**Elastic constant C12 and Young's modulus for a set of crystals that contain aluminium**

This entry collects 12 crystals that contain aluminium. For each one, the elastic constant C12 and Young's modulus were calculated with PET-OMat-S, and the runs were done in UPET 0.3.1.

| crystal | structure | C12 (GPa) | Young's modulus (GPa) |
|---|---|---|---|
| Al3SbPN | P3m1 | 50 | 67.4 |
| Al4Ga2SbAs5 | P3m1 | 39 | 88.8 |
| LiAlAg2 | Heusler | 60 | 89.0 |
| Al5GaAs3N3 | P3m1 | 53 | 116.4 |
| YVAl6 | I4mm | 67 | 145.0 |
| Al3Co2 | R-3m | 103 | 149.3 |
| TaAlNiRu | P4mm | 137 | 161.0 |
| Al2Ni5Cu | I4/mmm | 74 | 216.3 |
| TaAlCoIr | P4mm | 132 | 245.7 |
| AlCo | CsCl type | 134 | 256.1 |
| Al4RhRu3 | Im-3m | 141 | 256.1 |
| Ta2AlC | R3m | 107 | 279.2 |

At 141 GPa, Al4RhRu3 tops the table in elastic constant C12, while Al4Ga2SbAs5 sits at the bottom with 39 GPa. As a rough rule in this set, the higher the Young's modulus, the higher the elastic constant C12, with some pairs breaking the pattern. The trend does not hold for Ta2AlC compared with TaAlNiRu. Although Ta2AlC has the higher Young's modulus, 279.2 GPa against 161.0 GPa, its elastic constant C12 of 107 GPa is lower than the 137 GPa of TaAlNiRu. Averaged over the 3 crystals that contain tantalum, the elastic constant C12 is 125 GPa, compared with 80 GPa for the rest.